Using PBE as implemented in GPAW, we obtain the formation energy and density of states near the Fermi level of 18 crystals that contain ruthenium, shown in the table.

```json
[
  {"crystal": "NiRuBi2 (P-3m1)", "formation energy (eV/atom)": 0.1503, "DOS within 0.2 eV of the Fermi level (states/eV per atom)": 0.70},
  {"crystal": "Ru2SiGe (Heusler)", "formation energy (eV/atom)": -0.3973, "DOS within 0.2 eV of the Fermi level (states/eV per atom)": 0.19},
  {"crystal": "Co2Ru4WMo (P-6m2)", "formation energy (eV/atom)": 0.1382, "DOS within 0.2 eV of the Fermi level (states/eV per atom)": 1.13},
  {"crystal": "CaTiRu2O6 (R32)", "formation energy (eV/atom)": -1.6908, "DOS within 0.2 eV of the Fermi level (states/eV per atom)": 0.60},
  {"crystal": "Al6CuRu2 (C2/m)", "formation energy (eV/atom)": -0.4623, "DOS within 0.2 eV of the Fermi level (states/eV per atom)": 0.22},
  {"crystal": "CoRuB (Fmmm)", "formation energy (eV/atom)": -0.1079, "DOS within 0.2 eV of the Fermi level (states/eV per atom)": 0.94},
  {"crystal": "RuGeSe4 (Cmmm)", "formation energy (eV/atom)": 0.0009, "DOS within 0.2 eV of the Fermi level (states/eV per atom)": 0.84},
  {"crystal": "NiCuRu (I4mm)", "formation energy (eV/atom)": 0.1715, "DOS within 0.2 eV of the Fermi level (states/eV per atom)": 1.28},
  {"crystal": "Ru4GeC3 (R3m)", "formation energy (eV/atom)": 0.4684, "DOS within 0.2 eV of the Fermi level (states/eV per atom)": 0.70},
  {"crystal": "SrTaRu2Si2 (P4mm)", "formation energy (eV/atom)": -0.2799, "DOS within 0.2 eV of the Fermi level (states/eV per atom)": 0.68},
  {"crystal": "TaNbMn2Ru4 (R-3m)", "formation energy (eV/atom)": -0.1898, "DOS within 0.2 eV of the Fermi level (states/eV per atom)": 0.75},
  {"crystal": "Ru6WMo (P-6m2)", "formation energy (eV/atom)": -0.0600, "DOS within 0.2 eV of the Fermi level (states/eV per atom)": 1.05},
  {"crystal": "Al4CuRu (P4/mmm)", "formation energy (eV/atom)": -0.2761, "DOS within 0.2 eV of the Fermi level (states/eV per atom)": 0.36},
  {"crystal": "CoNi2RuB4 (Pm)", "formation energy (eV/atom)": -0.2830, "DOS within 0.2 eV of the Fermi level (states/eV per atom)": 0.40},
  {"crystal": "TiNi3Ru3W (Pmm2)", "formation energy (eV/atom)": -0.1932, "DOS within 0.2 eV of the Fermi level (states/eV per atom)": 0.97},
  {"crystal": "AgRu3 (Immm)", "formation energy (eV/atom)": 0.5625, "DOS within 0.2 eV of the Fermi level (states/eV per atom)": 1.26},
  {"crystal": "RuMoN2 (P6_3/mmc)", "formation energy (eV/atom)": 0.0926, "DOS within 0.2 eV of the Fermi level (states/eV per atom)": 0.77},
  {"crystal": "Co2CuRu (P-6m2)", "formation energy (eV/atom)": 0.1650, "DOS within 0.2 eV of the Fermi level (states/eV per atom)": 0.97}
]
```

- The formation energy ranges from -1.6908 eV/atom for CaTiRu2O6 to 0.5625 eV/atom for AgRu3.
- A higher formation energy largely goes together with a higher density of states near the Fermi level, though not for every pair of crystals.
- Ru4GeC3 departs from this trend: its formation energy is higher than that of Ru6WMo (0.4684 eV/atom against -0.0600 eV/atom), yet its density of states near the Fermi level is lower (0.70 states/eV per atom against 1.05 states/eV per atom).